Maximum atomic spin moment and gap between filled and empty levels in point defects in crystals that contain potassium

The table lists the maximum atomic spin moment and gap between filled and empty levels of 9 point defects in crystals that contain potassium. All values were calculated with r2SCAN in VASP. A separate relaxation with PBEsol gave the crystal structures used here.

| crystal | crystal structure | defect | max. spin moment of an atom (μB) | gap between filled and empty levels (eV) |
|---|---|---|---|---|
| K2PtF6 | P-3m1 | H interstitial, cell of 28 atoms | 0.688 | 1.71 |
| KReO4 | I4_1/a | H interstitial, cell of 25 atoms | 0.661 | 1.01 |
| RbKNb2O6 | Amm2 | 16.7% N | 0.545 | 0.33 |
| K2NbSbO6 | Amm2 | 16.7% N | 0.606 | 0.00 |
| K2PdCl4 | P4/mmm | Pd vacancy, +0.75% biaxial strain in the (001) plane, cell of 27 atoms | 0.229 | 0.00 |
| KClO3 | R3m | Ba-doped, cell of 35 atoms | 0.084 | 0.00 |
| KNbO3 | P4mm | Hf-doped, cell of 30 atoms | 0.077 | 0.00 |
| KAlSiO4 | P6_3 | Al vacancy, cell of 41 atoms | 0.543 | 0.00 |
| KLiSnN2 | P-4m2 | Ga-doped, cell of 30 atoms | 0.135 | 0.00 |

Crystals with a larger gap between filled and empty levels mostly have a larger maximum atomic spin moment as well. RbKNb2O6 with 16.7% N and K2NbSbO6 with 16.7% N break the pattern. The gap between filled and empty levels is 0.33 eV for RbKNb2O6 with 16.7% N and 0.00 eV for K2NbSbO6 with 16.7% N. The maximum atomic spin moment is 0.545 μB for RbKNb2O6 with 16.7% N and 0.606 μB for K2NbSbO6 with 16.7% N, so that of RbKNb2O6 with 16.7% N is smaller.